**Crystals of space group P-3m1: basal-plane Drude plasma energy, mean nearest-neighbour distance and basal-plane product of resistivity and mean free path**

For 8 crystals of space group P-3m1 we ran PBEsol calculations in the unnamed code. The table shows the resulting basal-plane Drude plasma energy, mean nearest-neighbour distance and basal-plane product of resistivity and mean free path.

| crystal | basal-plane Drude plasma energy (eV) | mean nearest-neighbour distance (Å) | basal-plane product of resistivity and mean free path (×10⁻¹⁶ Ω m²) |
|---|---|---|---|
| Nb2W | 7.770 | 2.79 | 6.017 |
| Al3Ag | 8.950 | 2.82 | 7.617 |
| ZrTi2N3 | 6.909 | 2.14 | 7.660 |
| Pd3Si2 | 6.763 | 2.47 | 7.919 |
| InAg3 | 8.147 | 2.88 | 9.267 |
| PdPtTe4 | 5.404 | 2.70 | 13.413 |
| Zr2BC | 3.925 | 2.37 | 15.897 |
| SrSn2Sb2 | 3.679 | 3.06 | 17.823 |

Crystals with a higher basal-plane Drude plasma energy tend to have a smaller basal-plane product of resistivity and mean free path, though not in every case. Not every pair follows this. For InAg3 the basal-plane Drude plasma energy is 8.147 eV and the basal-plane product of resistivity and mean free path is 9.267 ×10⁻¹⁶ Ω m². For ZrTi2N3 they are 6.909 eV and 7.660 ×10⁻¹⁶ Ω m². So the higher basal-plane Drude plasma energy here comes with the larger basal-plane product of resistivity and mean free path. The basal-plane product of resistivity and mean free path ranges from 6.017 ×10⁻¹⁶ Ω m² for Nb2W up to 17.823 ×10⁻¹⁶ Ω m² for SrSn2Sb2.